# Computed bulk modulus and shear modulus for crystals of space group P1

The table below collects the bulk modulus and shear modulus for 20 crystals of space group P1, computed with PET-OMAD-S in UPET. Mean atomic mass is different: there is no calculation behind it, just the chemical formula.

```
crystal        bulk modulus (GPa)  mean atomic mass (u)  shear modulus (GPa)
Al3In3AsP5                  71.00                 54.60                33.70
Mg3ZnSi4N8                 177.30                 22.67               103.96
TaNbSb2                    140.26                129.34                65.50
Ta3Nb3P2N4                 255.88                 78.30               130.43
Si5Ge7P16                   50.13                 40.87                28.32
Cu2Au3Sn                   121.62                139.45                18.19
BeAg2SiS4                   71.51                 47.63                22.88
Sr4Hf4Pb4BiAs               47.78                155.51                21.82
ZnCd3HgTe5                  41.56                124.12                14.73
ScAl6GaN8                  187.32                 24.29                95.52
B3P2C6N                    283.49                 15.04               281.39
Mg4Te2SeS                   40.46                 57.93                12.80
Cs8Mg4SbAs3I4               11.83                100.73                 4.53
AlGa10SbP12                 73.14                 50.74                27.22
AlGa3In8P12                 69.09                 63.60                33.21
ZnHgSnSe3S                  29.51                 93.38                17.19
Ga4In2SbAs3P2               60.63                 76.42                31.73
Pd4Te3Se4S                  86.70                 96.37                22.35
LiZnPTe3Se                  19.78                 80.72                 9.43
Si10Ge5Sn                   76.34                 47.67                43.37
```

There's a trend here: go to a higher bulk modulus and the shear modulus tends to be higher too. One exception is Cu2Au3Sn against AlGa3In8P12: Cu2Au3Sn has the higher bulk modulus (121.62 GPa against 69.09 GPa), yet its shear modulus is lower, 18.19 GPa against 33.21 GPa. If we look down the bulk modulus column, B3P2C6N has the highest bulk modulus, 283.49 GPa, while Cs8Mg4SbAs3I4 has the lowest bulk modulus, 11.83 GPa.